## The mean nearest-neighbour distance and density of crystals that contain lead from calculation

Below are the mean nearest-neighbour distance and density of 8 crystals that contain lead, obtained from SevenNet-l3i5 calculations in SevenNet. The column of mean atomic mass is fixed by the composition and does not depend on the calculations.

```
crystal        structure  mean nearest-neighbour distance (Å)  mean atomic mass (u)  density (g/cm³)
RuPb2             rutile                                 2.65                   172           10.850
Pb6Se5S             C2/m                                 3.06                   139            7.815
HfSi4PbN8             P1                                 1.78                    44            6.344
CaGePb      half-Heusler                                 3.07                   107            5.971
CaTi2PbO6         P4/mmm                                 2.11                    44            6.017
SiGePbS6              P2                                 2.23                    56            2.753
TaFeGePbO6         F-43m                                 2.16                    61            7.989
AgPb           CsCl type                                 3.19                   158           10.447
```

Ordered by mean atomic mass, the crystals fall roughly into the same order of mean nearest-neighbour distance. One departure from this trend concerns RuPb2 and CaGePb. Although the mean atomic mass of RuPb2 is higher (172 u versus 107 u), its mean nearest-neighbour distance is smaller (2.65 Å versus 3.07 Å). The mean nearest-neighbour distance ranges from 1.78 Å for HfSi4PbN8 to 3.19 Å for AgPb.